Crystals of space group I4/mmm: calculated volume per atom, density, formation energy and density of states near the Fermi level

The table lists the volume per atom, density, formation energy and density of states near the Fermi level of 8 crystals of space group I4/mmm, calculated with PBE in GPAW 26.7.0.

```
crystal   volume per atom (Å³)  density (g/cm³)  formation energy (eV/atom)  DOS within 0.2 eV of the Fermi level (states/eV per atom)
Ti3NbN4                    9.9            6.126                      -1.527                                                      0.447
TiNb2N3                   10.4            7.353                      -1.236                                                      0.470
MnFe3Pt4                  14.2           14.634                      -0.224                                                      0.903
LaFe2Ge2                  17.5            7.526                      -0.440                                                      0.853
TiGa8                     17.6            6.338                      -0.042                                                      0.660
Ga2AgS4                   22.5            3.957                       0.103                                                      0.602
ZrPb3                     27.3           10.840                       0.054                                                      0.641
SrGe2                     29.7            4.334                      -0.179                                                      0.503
```

As a tendency, the volume per atom is larger for the crystals with a higher formation energy. Ga2AgS4 does not follow this tendency: its formation energy is higher than that of SrGe2 (0.103 eV/atom compared with -0.179 eV/atom), yet its volume per atom is smaller (22.5 Å³ compared with 29.7 Å³).

The formation energy ranges from -1.527 eV/atom for Ti3NbN4 to 0.103 eV/atom for Ga2AgS4. Crystals that contain titanium, 3 in this table, reach a mean formation energy of -0.935 eV/atom. The remaining crystals have a mean of -0.137 eV/atom.